## Survey of band gaps in crystals of two elements

This table collects the band gaps of 13 crystals of two elements. The values come from SCAN calculations carried out in VASP. Prior to the calculations, each structure was relaxed using PBE+D3(BJ). The mean atomic mass follows directly from each formula and is not a calculated quantity.

| crystal | mean atomic mass (u) | band gap (eV) |
|---|---|---|
| BiSe2 (Pa-3) | 122 | 0.00 |
| PdS2 (Pa-3) | 57 | 0.00 |
| PdS2 (CdI2 type) | 57 | 0.00 |
| Ta2Se5 (C2/m) | 108 | 0.00 |
| WS3 (P6/mmm) | 70 | 0.00 |
| PtS2 (CdI2 type) | 86 | 0.16 |
| InTe (C2/m) | 121 | 0.25 |
| Sb2Se3 (C2/m) | 96 | 0.26 |
| ZrSe2 (CdI2 type) | 83 | 0.29 |
| InSe (R3m) | 97 | 0.59 |
| As2Se3 (C2/m) | 77 | 0.63 |
| BiSe2 (C2/m) | 122 | 0.73 |
| GaSe (P-6m2) | 74 | 1.10 |

No clear relation between band gap and mean atomic mass is apparent in this table. The 4 crystals that contain sulfur have a mean band gap of 0.04 eV, against 0.43 eV for the others.